### Crystals that contain aluminium and their band gap, mean nearest-neighbour distance and formation energy

What follows is a table of 10 crystals that contain aluminium with their band gap, mean nearest-neighbour distance and formation energy. None of the values is measured. All were calculated at the PBEsol level using Quantum ESPRESSO 7.5.

```
crystal             band gap (eV)  mean nearest-neighbour distance (Å)  formation energy (eV/atom)
AlGaInSb3 (P3m1)              0.0                                 2.68                     −0.0894
AlGaAsN (Pmm2)                0.0                                 2.09                     −0.3740
Al2In5SbAs6 (Imm2)            0.0                                 2.59                     −0.2186
AlRhIr (P3m1)                 0.0                                 2.54                     −0.4578
AlGaIn2Sb4 (R3m)              0.0                                 2.70                     −0.0779
LiAlSe2 (R3m)                 0.8                                 2.36                     −0.9316
Al2CuAsS2 (I-4m2)             0.8                                 2.31                     −0.6650
Sc2Al2GaAs5 (Imm2)            1.0                                 2.49                     −0.5288
AlGa4N5 (I-4)                 2.2                                 1.92                     −0.7777
BaZrAl2O6 (P2_1/m)            2.3                                 1.87                     −2.9215
```

The highest formation energy in the table belongs to AlGaIn2Sb4, at −0.0779 eV/atom, and the lowest to BaZrAl2O6, at −2.9215 eV/atom. The formation energy and the band gap tend to run against each other. Where the formation energy is higher, the band gap is mostly smaller. The tendency does not always hold. For Sc2Al2GaAs5 the formation energy is −0.5288 eV/atom, for LiAlSe2 it is −0.9316 eV/atom. The band gap of Sc2Al2GaAs5 is 1.0 eV, which is larger than the 0.8 eV of LiAlSe2. Averaged over the 3 crystals that contain indium, the formation energy comes to −0.1286 eV/atom. For the remaining crystals the mean is −0.9509 eV/atom.